Record of work function and surface energy for films with (10-10) faces that contain carbon

Below: work function and surface energy for 7 films with (10-10) faces that contain carbon, as calculated with LDA in VASP.

<table>
<tr><th>crystal</th><th>crystal structure</th><th>film</th><th>work function (eV)</th><th>surface energy (J/m²)</th></tr>
<tr><td>HfTi2CN2(10-10)</td><td>P-3m1</td><td>8.0 Å</td><td>4.246</td><td>3.5</td></tr>
<tr><td>Hf2CN(10-10)</td><td>R-3m</td><td>3.7 Å</td><td>3.889</td><td>3.5</td></tr>
<tr><td>TaVC2(10-10)</td><td>R-3m</td><td>4.4 Å</td><td>4.361</td><td>4.1</td></tr>
<tr><td>RbC8(10-10)</td><td>P6/mmm</td><td>12.8 Å</td><td>3.317</td><td>3.0</td></tr>
<tr><td>Ta2Nb2BC(10-10)</td><td>P-3m1</td><td>5.4 Å</td><td>4.084</td><td>2.8</td></tr>
<tr><td>NbSiC2(10-10)</td><td>P6_3mc</td><td>11.0 Å</td><td>4.444</td><td>1.8</td></tr>
<tr><td>Nb2GaC(10-10)</td><td>P6_3/mmc</td><td>8.0 Å</td><td>4.435</td><td>3.1</td></tr>
</table>

In this table, knowing the surface energy of a crystal said little about its work function. Mean work function: 4.321 eV for the 3 crystals that contain niobium, 3.953 eV for the others.